Table of crystals that contain silicon with density and volume per atom

We calculate density and volume per atom for 9 crystals that contain silicon with PBE, running VASP 6.6.1, and list the results below. The column of mean atomic mass comes from the chemical formula alone.

```
crystal	structure	density (g/cm³)	volume per atom (Å³)	mean atomic mass (u)
WSi2	C2/m	9.001	14.76	80.00
HfTi4Si	F-43m	6.320	17.43	66.34
Ti5Si2Te	F-43m	2.585	33.98	52.89
SiGe	WC type	4.577	18.27	50.36
Si3Se2	I-4m2	3.126	25.73	48.44
FeSi	P2_13	6.335	11.00	41.97
ZrTi3Si8	C222	4.284	14.84	38.29
Si4Ge	I4_1/a	2.924	21.01	36.99
Si3Cl2	P3m1	2.023	25.47	31.03
```

Ti5Si2Te has the largest volume per atom in the table, at 33.98 Å³, and FeSi the smallest, at 11.00 Å³. The table shows the volume per atom mostly running against the density: higher density, smaller volume per atom. Not every pair follows the pattern. For WSi2 and FeSi, the densities are 9.001 g/cm³ and 6.335 g/cm³, so WSi2 has the higher density, yet the volumes per atom are 14.76 Å³ and 11.00 Å³, and the volume per atom of WSi2 is the larger one. The comparison of WSi2 and FeSi follows from the atomic masses. The atoms of WSi2 average 80.00 u, those of FeSi only 41.97 u. With density given by mean atomic mass over volume per atom, WSi2 ends up denser even though its volume per atom is larger.